## Table of band gaps for crystals of space group R3m that contain oxygen

This table lists the band gaps of 12 crystals of space group R3m that contain oxygen, which I calculated with LDA in SIESTA. The structures used here had already been relaxed with PBE. The mean atomic mass is not a result of the calculations. It follows directly from each formula.

| crystal | band gap (eV) | mean atomic mass (u) |
|---|---|---|
| ZnAlInO4 | 1.808 | 38.74 |
| CoPdSeO | 0.000 | 65.08 |
| K2TaNbO6 | 2.093 | 44.80 |
| LiAgO | 0.000 | 43.60 |
| CaZnFe4O8 | 0.000 | 32.63 |
| MgGaInO4 | 1.791 | 38.98 |
| TiSnPb2O6 | 2.444 | 67.70 |
| InGaZnO4 | 1.155 | 44.85 |
| BiFeO3 | 0.576 | 62.56 |
| KNbO3 | 2.302 | 36.00 |
| TiBiO3 | 0.000 | 60.97 |
| Al2O3 | 4.013 | 20.39 |

I could not find a clear link between the band gap and the mean atomic mass in these data.